For 9 films that contain silver, CP2K calculations at the PBE level give the work function and mean nearest-neighbour distance shown below.

| crystal | crystal structure | film | work function (eV) | mean nearest-neighbour distance (Å) |
|---|---|---|---|---|
| Zr2Ag(001) | I4/mmm | 6.1 Å | 3.78 | 2.9876 |
| SrAg2(110) | – | 8 Å, Ag at the surface | 3.19 | 2.9638 |
| Sr2LiAg3(110) | – | 8 Å, Li at the surface | 2.65 | 2.9626 |
| AgSn(111) | – | 10 Å, Sn at the surface | 4.06 | 2.9336 |
| Sr2ZnAg3(110) | – | 8 Å, Zn at the surface | 3.13 | 2.9220 |
| Sr2AlAg3(110) | – | 8 Å, Al at the surface | 3.26 | 2.8577 |
| AgAu(11-20) | R-3m | 8.8 Å | 4.55 | 2.8416 |
| VNiAg(001) | – | 8 Å, Ag at the surface | 4.26 | 2.4949 |
| InAgO2(10-10) | R-3m | 3.9 Å | 5.74 | 2.0648 |

The work function is mostly smaller where the mean nearest-neighbour distance is larger. Against this tendency, the mean nearest-neighbour distance of Zr2Ag(001) exceeds that of Sr2ZnAg3(110) (2.9876 Å against 2.9220 Å), while its work function is larger: 3.78 eV against 3.13 eV. Sr2AlAg3(110) and AgAu(11-20) have nearly the same mean nearest-neighbour distance (2.8577 Å and 2.8416 Å) but clearly different work functions (3.26 eV and 4.55 eV).